Table: distance to the site's neighbours, density of states near the Fermi level and change in volume per atom of point defects in crystals that contain tin

This table collects calculated distance to the site's neighbours, density of states near the Fermi level and change in volume per atom for 14 point defects in crystals that contain tin. The calculations used r2SCAN and were carried out in the unnamed plane-wave code.

```
crystal      crystal structure                      defect  mean distance to neighbours (Å)  DOS within 0.4 eV of the Fermi level (states/eV per atom)  change in volume (%)
Si4Ge3SnC2                  Cm  Bi-doped, cell of 30 atoms                           2.6116                                                       0.09                   2.5
AuSn                 NiAs type   Y-doped, cell of 32 atoms                           3.0402                                                       0.37                   2.3
Ni4CuAuSn2                R-3m                      25% Fe                           2.7854                                                       0.61                   2.1
Si2GeSn2                  Imm2                    12.5% As                           2.5359                                                       0.14                   1.2
La5Sn3O                 I4/mcm   S-doped, cell of 36 atoms                           2.6903                                                       0.79                   1.2
CuPd2Sn                 P4/mmm                    12.5% Pb                           2.8368                                                       0.40                   0.8
Si2Ge7Sn                   R3m                    16.7% Ga                           2.4532                                                       0.09                   0.3
Si7Sn                     P3m1  Ga-doped, cell of 32 atoms                           2.4001                                                       0.08                   0.2
SnC                       P3m1   N-doped, cell of 24 atoms                           1.5452                                                       0.12                   0.1
CuAg2Pd3Sn2               Pmm2                      25% As                           2.8320                                                       0.38                  -1.1
CuSn                 NiAs type  Al-doped, cell of 32 atoms                           2.6194                                                       0.28                  -1.3
GeSn6C5                   P3m1  Al-doped, cell of 36 atoms                           1.9406                                                       0.07                  -1.7
Cu3Sn                 P6_3/mmc  Zn-doped, cell of 24 atoms                           2.6350                                                       0.27                  -2.4
SiSn                        Cm                      25% Ga                           2.4707                                                       0.23                  -6.3
```

Of the crystals in the table, S-doped La5Sn3O has the highest density of states near the Fermi level, at 0.79 states/eV per atom, and Al-doped GeSn6C5 has the lowest density of states near the Fermi level, at 0.07 states/eV per atom. There is a positive tendency: where the density of states near the Fermi level is higher, the distance to the site's neighbours is usually larger. One exception is S-doped La5Sn3O compared with Y-doped AuSn. Its density of states near the Fermi level of 0.79 states/eV per atom exceeds the 0.37 states/eV per atom of Y-doped AuSn, while its distance to the site's neighbours of 2.6903 Å is smaller than the 3.0402 Å of Y-doped AuSn.